Calculated distance to the site's neighbours, change in volume per atom and substitution energy for point defects in crystals that contain sulfur

PET-OMat-S+D3(BJ) calculations in UPET gave the distance to the site's neighbours, change in volume per atom and substitution energy listed here for 11 point defects in crystals that contain sulfur.

```
crystal     crystal structure                                                               defect  mean distance to neighbours (Å)  change in volume (%)  substitution energy (eV)
Hg3TeS2                  P3m1                                           Mn-doped, cell of 24 atoms                             2.49                 -1.93                      -0.6
Cu2ZnSnS4               I-42m                                           Ga-doped, cell of 32 atoms                             2.30                 -1.60                      -0.7
WMoSe3S                  P3m1    P-doped, −2% biaxial strain in the (0001) plane, cell of 24 atoms                             2.45                 -0.76                       0.8
In4TeSe2S                P3m1                                            P-doped, cell of 32 atoms                             2.56                 -0.38                       1.5
WS2                       R3m                                           Mo-doped, cell of 48 atoms                             2.40                 -0.03                      -0.2
W2TeSeS2                 P3m1                                           Nb-doped, cell of 24 atoms                             2.60                  0.60                      -1.0
MoS2                 P6_3/mmc                                           Na-doped, cell of 54 atoms                             2.57                  0.65                       4.8
Ga4SeS3                  P3m1  I-doped, −2.4% biaxial strain in the (0001) plane, cell of 32 atoms                             2.72                  1.05                       0.8
Ga4Se3S                  P3m1                                           Sb-doped, cell of 32 atoms                             2.60                  1.39                       2.0
Zn3SeS2                  P3m1                                           In-doped, cell of 36 atoms                             2.56                  1.66                       1.3
Ga3InSe2S2               P3m1                                            I-doped, cell of 32 atoms                             2.91                  2.87                       0.9
```

A tendency showed between change in volume per atom and distance to the site's neighbours: the two mostly rose together. In-doped Zn3SeS2 and Nb-doped W2TeSeS2 did not fit the tendency. In-doped Zn3SeS2 had the larger change in volume per atom, 1.66 % against 0.60 %, and still the smaller distance to the site's neighbours, 2.56 Å against 2.60 Å. At the top of the range in distance to the site's neighbours stood I-doped Ga3InSe2S2 with 2.91 Å, and at the bottom Ga-doped Cu2ZnSnS4 with 2.30 Å. The defects are neutral, and their energies are for atoms exchanged with the pure elements.